This table holds volume per atom, density and minimum direct gap for 17 crystals that contain oxygen. The values come from PBEsol calculations run in the unnamed code.

| crystal | volume per atom (Å³) | density (g/cm³) | minimum direct gap (eV) |
|---|---|---|---|
| Na2O (Pn-3m) | 20.8 | 1.7 | 0.7 |
| Ba3Ti2SnO9 (Cmmm) | 13.0 | 6.6 | 2.4 |
| YB3O6 (Ibam) | 9.7 | 3.7 | 5.3 |
| Hf2SnO6 (C2) | 23.2 | 4.5 | 3.7 |
| ZnO (zinc blende) | 11.8 | 5.7 | 0.6 |
| SrHfO3 (P6_3/mmc) | 14.4 | 7.3 | 3.7 |
| LuYSi2O7 (C2) | 12.7 | 5.1 | 4.7 |
| Sr3SiO (Pnma) | 24.9 | 4.1 | 0.3 |
| ZrTiPb2O6 (P2_1/c) | 12.9 | 8.3 | 1.3 |
| SiO2 (P4_32_12) | 14.8 | 2.2 | 5.6 |
| LiMg6GaO8 (P4/mmm) | 9.3 | 3.9 | 3.1 |
| SnO2 (P3_121) | 16.6 | 5.0 | 1.8 |
| Al4O5 (Cmcm) | 10.3 | 3.4 | 1.1 |
| HfPbO3 (R3m) | 14.2 | 10.1 | 3.0 |
| SnPbO3 (Cmcm) | 14.0 | 8.9 | 2.1 |
| BaSrZrHfO6 (P4_2/m) | 14.1 | 7.0 | 3.7 |
| ScPb2SbO6 (Amm2) | 13.5 | 8.4 | 1.1 |

The largest minimum direct gap in the table belongs to SiO2, at 5.6 eV. At the other end is Sr3SiO, with 0.3 eV. In this table, the minimum direct gap and the volume per atom are not related in any clear way.